Crystals of four elements: longitudinal speed of sound and bulk modulus

The table lists the longitudinal speed of sound and bulk modulus of 7 crystals of four elements, calculated with GFN1-xTB in tblite.

<table>
<tr><th>crystal</th><th>structure</th><th>longitudinal speed of sound (km/s)</th><th>bulk modulus (GPa)</th></tr>
<tr><td>Si3Ge2SnC2</td><td>P3m1</td><td>5.84</td><td>98.8</td></tr>
<tr><td>Ti2VCN2</td><td>C2</td><td>8.25</td><td>242.4</td></tr>
<tr><td>Si3Ge2PbC6</td><td>P31m</td><td>7.48</td><td>174.9</td></tr>
<tr><td>Ga4SbAsP2</td><td>Cm</td><td>4.77</td><td>62.2</td></tr>
<tr><td>MgZnGa4O8</td><td>F-43m</td><td>5.31</td><td>96.4</td></tr>
<tr><td>AlGa7As6N2</td><td>R3</td><td>4.43</td><td>63.0</td></tr>
<tr><td>Al2Ga2SbAs3</td><td>Cm</td><td>4.44</td><td>60.3</td></tr>
</table>

A higher bulk modulus generally goes with a higher longitudinal speed of sound, although not in every case. The tendency does not hold for AlGa7As6N2 and Ga4SbAsP2. Although AlGa7As6N2 has a higher bulk modulus, 63.0 GPa compared with 62.2 GPa, its longitudinal speed of sound of 4.43 km/s is lower than the 4.77 km/s of Ga4SbAsP2. Separating the 3 crystals that contain carbon from the rest gives mean bulk modulus values of 172.0 GPa and 70.5 GPa, respectively.